**Computed band gap on the k-point mesh and net spin moment per atom, crystals that contain oxygen**

I used VASP with r2SCAN to calculate the band gap on the k-point mesh and net spin moment per atom of the 15 crystals that contain oxygen in this table. Structure relaxation was done earlier, with PBE+U. Gaps under 0.1 eV are given as zero. The mean atomic mass in the table is not a calculated result. It follows from the formula.

| crystal | structure | gap on the k-point mesh (eV) | net moment per atom (μB) | mean atomic mass (u) |
|---|---|---|---|---|
| BaFe2B2O7 | Cmcm | 2.66 | 0.00 | 32 |
| VTl2CuO4 | P2_1 | 2.20 | 0.00 | 73 |
| NaVMnO4 | Pnma | 2.01 | 0.00 | 28 |
| Ta2CdCoO7 | Ima2 | 1.71 | 0.00 | 59 |
| Hf4Ni3PbO12 | Pm | 1.65 | 0.10 | 64 |
| NaCo2SbO4 | P4/nmm | 1.20 | 0.00 | 41 |
| MnWBi3O9 | P2_1 | 1.03 | 0.29 | 72 |
| MnCrIn2O6 | P2_1/c | 0.87 | 0.70 | 43 |
| Fe7BiO12 | Cm | 0.67 | 0.25 | 40 |
| MnFeHgO4 | Pc | 0.55 | 0.00 | 54 |
| Sr3MnTlO6 | C2/c | 0.35 | 0.36 | 56 |
| MgCr3Fe2O8 | Cm | 0.13 | 0.43 | 30 |
| YNiO3 | Pnma | 0.00 | 0.20 | 39 |
| LiMn3Cr4O12 | Im-3 | 0.00 | 1.10 | 29 |
| SrCr2O5 | C2/m | 0.00 | 0.50 | 34 |

- Averaged over the 4 crystals that contain chromium, the net spin moment per atom is 0.68 μB. For the rest it is 0.11 μB.
- Sorting by net spin moment per atom roughly reverses the order by band gap on the k-point mesh, since larger net spin moments per atom tend to come with smaller band gaps on the k-point mesh.
- An exception is MnCrIn2O6: its net spin moment per atom is larger than that of YNiO3 (0.70 μB against 0.20 μB), yet its band gap on the k-point mesh is larger (0.87 eV against 0.00 eV).